## Poisson's ratio and maximum zone-centre phonon frequency without LO shift calculated for crystals of three elements

Listed below are the Poisson's ratio and maximum zone-centre phonon frequency without LO shift of 13 crystals of three elements. The values were calculated with SIESTA 5.4.2 at the PBE+D3 level.

| crystal | Poisson's ratio | max. phonon at Γ, no LO shift (cm⁻¹) |
|---|---|---|
| CdHgS2 (P-4m2) | 0.40 | 295 |
| MgHgS2 (P-4m2) | 0.39 | 371 |
| Cd2HgTe3 (P3m1) | 0.37 | 154 |
| ZnHg2Te3 (Imm2) | 0.36 | 184 |
| CdSnO3 (R32) | 0.34 | 594 |
| MgHgI4 (P-4m2) | 0.34 | 319 |
| Zn2TeSe (P3m1) | 0.32 | 213 |
| B2PN (Amm2) | 0.29 | 1395 |
| InAgI4 (P2/m) | 0.28 | 153 |
| Al3As2P (Imm2) | 0.26 | 423 |
| Na6CdI8 (Fm-3m) | 0.25 | 216 |
| B2PN (Cm) | 0.25 | 1071 |
| CaMgGe (half-Heusler) | 0.21 | 234 |

For the crystals considered here, maximum zone-centre phonon frequency without LO shift and Poisson's ratio vary largely independently of each other. Similar maximum zone-centre phonon frequencies without LO shift are obtained for Cd2HgTe3 and InAgI4 (154 cm⁻¹ against 153 cm⁻¹), whereas their Poisson's ratios are clearly distinct (0.37 against 0.28).